**Crystals of space group R3 that contain fluorine compared by lattice parameter a and maximum atomic spin moment**

Here we give calculated lattice parameter a and maximum atomic spin moment for 13 crystals of space group R3 that contain fluorine. All values come from PBE+U runs in VASP.

| crystal | a (Å) | max. spin moment of an atom (μB) |
|---|---|---|
| Mn3SbO4F3 | 14.851 | 4.62 |
| VPt3O4F3 | 10.956 | 0.00 |
| VPb3O4F3 | 12.833 | 0.00 |
| Fe3PO4F3 | 12.662 | 3.75 |
| VMn3O4F3 | 14.707 | 4.61 |
| Fe3NO4F3 | 12.457 | 3.75 |
| Co3AsO4F3 | 13.116 | 2.73 |
| Mn3AsO4F3 | 13.963 | 4.62 |
| Fe3AsO4F3 | 13.326 | 3.75 |
| Co3PO4F3 | 12.006 | 2.74 |
| Ni3AsO4F3 | 12.194 | 1.82 |
| Ni3PO4F3 | 11.563 | 1.81 |
| Mn3PO4F3 | 12.941 | 4.64 |

Of all entries, Mn3SbO4F3 has the largest lattice parameter a, at 14.851 Å, and VPt3O4F3 the smallest, at 10.956 Å. Broadly, a larger lattice parameter a goes with a larger maximum atomic spin moment in this set.

Despite a lattice parameter a of 12.833 Å, larger than the 12.006 Å of Co3PO4F3, VPb3O4F3 has a maximum atomic spin moment of 0.00 μB, which is smaller than the 2.74 μB of Co3PO4F3. Likewise, the maximum atomic spin moment of VMn3O4F3 is smaller than that of Mn3PO4F3 (4.61 μB against 4.64 μB), even though VMn3O4F3 has the larger lattice parameter a, 14.707 Å compared with 12.941 Å. In the series Mn3PO4F3 12.941 Å, Mn3AsO4F3 13.963 Å, Mn3SbO4F3 14.851 Å, each step down the group brings a rise in lattice parameter a. With almost equal lattice parameters a, 12.833 Å for VPb3O4F3 and 12.941 Å for Mn3PO4F3, the two still differ clearly in maximum atomic spin moment: 0.00 μB against 4.64 μB. Averaged over the 4 entries that contain manganese, the lattice parameter a is 14.116 Å. For the rest it is 12.346 Å.